All values in the table are calculated. They cover the maximum gap near the Fermi level, maximum shift of a host atom, outward shift of the neighbours and defect formation energy of 19 point defects in crystals that contain sulfur and come from r2SCAN runs in the unnamed code.

| crystal | crystal structure | defect | max. gap near the Fermi level (eV) | max. shift of a host atom (Å) | mean outward shift of neighbours (Å) | defect formation energy (eV) |
|---|---|---|---|---|---|---|
| ZrHfTeS3 | – | Te-on-S antisite (site 2 of 3), sheet, cell of 36 atoms | 0.21 | 0.08 | 0.035 | 1.242 |
| Mg2Zn3S5 | R3m | Mg-on-Zn antisite (site 3 of 3), cell of 30 atoms | 3.10 | 0.08 | 0.079 | −1.328 |
| MgCd5S6 | P3m1 | Cd-on-Mg antisite, cell of 48 atoms | 1.81 | 0.09 | 0.074 | 1.651 |
| Pb7TeSeS5 | R3m | S vacancy (site 2 of 5), cell of 41 atoms | 0.39 | 0.11 | −0.078 | 2.422 |
| Cr2CdS4 | spinel | Cr-on-Cd antisite, cell of 28 atoms | 0.47 | 0.13 | −0.108 | 0.371 |
| MgZnCd2TeS3 | Pm | Cd-on-Zn antisite, cell of 32 atoms | 1.56 | 0.17 | 0.165 | 0.369 |
| WSeS | – | S-on-W antisite, sheet, cell of 36 atoms | 0.54 | 0.19 | 0.076 | 5.577 |
| SnPb5Te4S2 | Pm | S-on-Te antisite (site 1 of 4), cell of 24 atoms | 0.69 | 0.25 | −0.134 | −0.238 |
| Cd2SnS3 | P-3m1 | S vacancy (next to 3 Cd and 3 Sn), cell of 23 atoms | 0.25 | 0.30 | −0.050 | 2.475 |
| MgS | P3m1 | Mg vacancy (site 3 of 8), cell of 63 atoms | 3.04 | 0.32 | 0.223 | 6.371 |
| Zn7Te4S3 | Imm2 | S vacancy (site 2 of 2), cell of 27 atoms | 1.19 | 0.57 | −0.024 | 3.636 |
| ZrAg3Bi3S8 | R-3m | Ag-on-Bi antisite, cell of 30 atoms | 1.04 | 0.59 | −0.068 | 1.539 |
| Au2SnS3 | Cc | S vacancy (site 1 of 3), cell of 35 atoms | 1.13 | 0.60 | −0.342 | 1.310 |
| Cd4SeS3 | Pmm2 | Se vacancy, cell of 31 atoms | 1.63 | 0.73 | −0.240 | 3.027 |
| Zn2Cd3Te3S2 | R3m | S vacancy (next to 3 Cd and 1 Zn), cell of 29 atoms | 0.77 | 0.75 | −0.226 | 3.314 |
| Zn5Te3S2 | R3m | Zn-on-Te antisite (site 3 of 3), cell of 30 atoms | 0.79 | 0.79 | −0.194 | 3.416 |
| Zn4Cd2Te3S3 | Cm | Cd vacancy (next to 2 S and 2 Te), cell of 35 atoms | 1.09 | 0.98 | −0.372 | 2.142 |
| BaTiAg2S4 | I222 | Ti-on-Ag antisite, cell of 32 atoms | 0.39 | 1.04 | −0.163 | −0.713 |
| Na6S5O | P31m | S vacancy (site 2 of 3), cell of 35 atoms | 1.64 | 1.28 | −1.285 | 0.516 |

The outward shift of the neighbours ranges from −1.285 Å for the S vacancy in Na6S5O to 0.223 Å for the Mg vacancy in MgS. On the whole, the maximum shift of a host atom is smaller where the outward shift of the neighbours is larger.

The tendency does not hold for the Mg vacancy in MgS against the S vacancy in Pb7TeSeS5: the outward shift of the neighbours is larger for the Mg vacancy in MgS (0.223 Å against −0.078 Å), whereas its maximum shift of a host atom is larger (0.32 Å against 0.11 Å). Likewise, the Cd-on-Zn antisite in MgZnCd2TeS3 has a larger outward shift of the neighbours than the Te-on-S antisite in ZrHfTeS3 (0.165 Å and 0.035 Å respectively), although the maximum shift of a host atom of the Cd-on-Zn antisite in MgZnCd2TeS3, 0.17 Å, is larger than that of the Te-on-S antisite in ZrHfTeS3, 0.08 Å. Averaged over the 4 crystals that contain magnesium, the outward shift of the neighbours is 0.135 Å. For the others it is −0.212 Å. The defects are neutral, and their energies are for atoms exchanged with the pure elements.